**Crystals that contain oxygen: band gaps**

These are calculated values, not measured ones: band gaps for 10 crystals that contain oxygen, computed with TPSS using VASP. All geometries come from an earlier relaxation with PBE. The mean atomic mass column needs no calculation, since it is fixed by the formula.

```
crystal	structure	mean atomic mass (u)	band gap (eV)
Sr2HfPbO6	P4/mmm	65.7	0.800
ZrHfGe2O8	I-4	45.2	4.064
ZrHO	half-Heusler	36.1	0.000
Zr3Hf2O10	I4/mmm	52.7	3.484
TaAsO4	Cmmm	53.3	1.021
Ga2CO	P3m1	41.9	0.000
ZrHf2NbPb4O12	I4/mmm	78.1	0.000
BaSrTi2O6	Imm2	41.7	2.235
LaYO3	P3m1	55.2	3.946
MgCuW2O8	P2	48.6	0.000
```

Compare Zr3Hf2O10 and TaAsO4: almost equal in mean atomic mass (52.7 u vs. 53.3 u), yet the band gap differs clearly (3.484 eV vs. 1.021 eV). For this set, knowing the mean atomic mass tells you little about the band gap.